# Calculated band gap and effective electron mass for crystals of three elements

With MS2 in GPAW, the band gap and effective electron mass were calculated for 10 crystals of three elements. The results are listed in the table. A separate method, r2SCAN, was used earlier to relax the structures. No calculation gives the mean atomic mass. It is read from the formula.

| crystal | structure | band gap (eV) | electron mass (mₑ) | mean atomic mass (u) |
|---|---|---|---|---|
| AlIn2As3 | Pm | 0.7 | 0.1 | 80 |
| Ag3SBr | R32 | 0.5 | 0.2 | 87 |
| LiGaSe2 | I-42d | 2.7 | 0.3 | 59 |
| SnSiO4 | P321 | 2.7 | 0.5 | 35 |
| Al5GaN6 | P4/mmm | 3.1 | 0.5 | 24 |
| ZrGeO4 | I-4m2 | 3.3 | 0.6 | 38 |
| Y3AlF12 | Im-3m | 7.0 | 0.6 | 33 |
| LaTaO4 | P-4m2 | 2.3 | 0.8 | 64 |
| CsClO3 | R3m | 5.9 | 1.4 | 43 |
| TiSiO4 | P321 | 4.1 | 2.4 | 23 |

A tendency is seen between effective electron mass and band gap. Where the effective electron mass is larger, the band gap is mostly larger too. One exception is LaTaO4 compared with Al5GaN6: LaTaO4 has the larger effective electron mass of the two (0.8 mₑ against 0.5 mₑ), yet its band gap is smaller (2.3 eV against 3.1 eV). At the top of the range in effective electron mass stands TiSiO4, with 2.4 mₑ. At the bottom stands AlIn2As3, with 0.1 mₑ. Averaged over the 5 crystals that contain oxygen, the effective electron mass is 1.1 mₑ. Averaged over the others, it is 0.3 mₑ.